Here I report calculated density, Poisson's ratio and transverse speed of sound for 14 crystals of space group Pm-3m. All values come from MACE-MPA-0 calculations carried out in MACE.

```
crystal   density (g/cm³)  Poisson's ratio  transverse speed of sound (km/s)
Li8SeS3             1.953           0.1721                               3.9
Sr3GaO              4.279           0.2103                               2.5
Ca4Te3Se            4.127           0.2167                               2.5
Ca3MnO4             3.679           0.2209                               4.6
Y3ScO               4.641           0.2320                               3.1
Ca3ZnO              2.935           0.2490                               3.0
Ba4TeSe3            4.869           0.2496                               2.1
Y3GaO               5.591           0.2664                               2.8
ZrTi3N4             5.807           0.2715                               4.8
Ge4TeS3             4.838           0.2767                               2.7
Ba3CdO4             6.088           0.2792                               2.4
TaO                12.785           0.3203                               2.7
NbO                 7.072           0.3277                               3.7
Cd4S3O              6.139           0.3315                               2.3
```

At the upper end of the density values lies TaO with 12.785 g/cm³. At the lower end lies Li8SeS3 with 1.953 g/cm³. Crystals with a higher Poisson's ratio tend to have a higher density as well. An exception: Ca3ZnO has a higher Poisson's ratio than Sr3GaO (0.2490 against 0.2103), yet its density of 2.935 g/cm³ is lower than the 4.279 g/cm³ of Sr3GaO. I find another exception in Ge4TeS3 and Y3GaO. With 0.2767 against 0.2664, Ge4TeS3 has the higher Poisson's ratio, but its density is lower than that of Y3GaO, at 4.838 g/cm³ compared with 5.591 g/cm³.